Below are 12 films that contain silicon with their density of states near the Fermi level and work function, each calculated with PBE using GPAW 26.7.0 with local orbitals. The geometries rest on a prior relaxation with PBEsol, a different method from the one used for the values.

\begin{tabular}{lrrrr}
\hline
crystal & crystal structure & film & DOS within 0.2 eV of the Fermi level (states/eV per atom) & work function (eV) \\
\hline
PdPt4Si2Ge(010) & – & 12 Å, Pd at the surface & 0.31 & 4.80 \\
CoIrSi4(11-20) & R-3m & 3.9 Å & 0.47 & 4.77 \\
Si3C(11-20) & R3m & 6.8 Å & 0.32 & 4.68 \\
Pt2SiGe(010) & – & 12 Å, Ge at the surface & 0.45 & 4.66 \\
Ti5Si2Ge8(010) & – & 11 Å, Si at the surface & 0.52 & 4.60 \\
WMoSi4(100) & C2/m & 11.7 Å & 0.40 & 4.46 \\
Pt4Si2GeSn(010) & – & 12 Å, Sn at the surface & 0.41 & 4.43 \\
Si2GeC(11-20) & P3m1 & 3.4 Å & 0.10 & 4.40 \\
Si2C(100) & Imma & 7.7 Å & 0.29 & 4.30 \\
HfTiSi3Ge(100) & C2 & 4.3 Å & 0.59 & 4.24 \\
Pt4Si2GePb(010) & – & 12 Å, Pb at the surface & 0.40 & 4.08 \\
TiSi(010) & Cmmm & 16.5 Å & 0.63 & 3.55 \\
\hline
\end{tabular}

The table places TiSi(010) at the top in density of states near the Fermi level with 0.63 states/eV per atom and Si2GeC(11-20) at the bottom with 0.10 states/eV per atom. In these crystals, the density of states near the Fermi level does not follow the work function in any clear way.